For 6 crystals that contain chlorine, the electronic permittivity, band gap and minimum optical phonon frequency were calculated with r2SCAN+D4 using the unnamed plane-wave code. The values are given below.

<table>
<tr><th>crystal</th><th>electronic relative permittivity</th><th>band gap (eV)</th><th>min. optical phonon at Γ (cm⁻¹)</th></tr>
<tr><td>K4Br3Cl (Im-3m)</td><td>2.69</td><td>5.014</td><td>40.92</td></tr>
<tr><td>Rb4Br3Cl (Im-3m)</td><td>2.70</td><td>5.040</td><td>30.39</td></tr>
<tr><td>Cs4Br3Cl (Im-3m)</td><td>2.85</td><td>5.369</td><td>23.03</td></tr>
<tr><td>AcCl3 (P6_3/m)</td><td>3.26</td><td>5.610</td><td>65.96</td></tr>
<tr><td>KClO3 (P2_1/m)</td><td>2.27</td><td>5.924</td><td>56.81</td></tr>
<tr><td>CaCl2 (Pnnm)</td><td>2.69</td><td>6.060</td><td>54.30</td></tr>
</table>

In terms of electronic permittivity, AcCl3 comes out on top with 3.26, and KClO3 at the bottom with 2.27. No consistent tendency linking electronic permittivity to band gap can be made out from these data.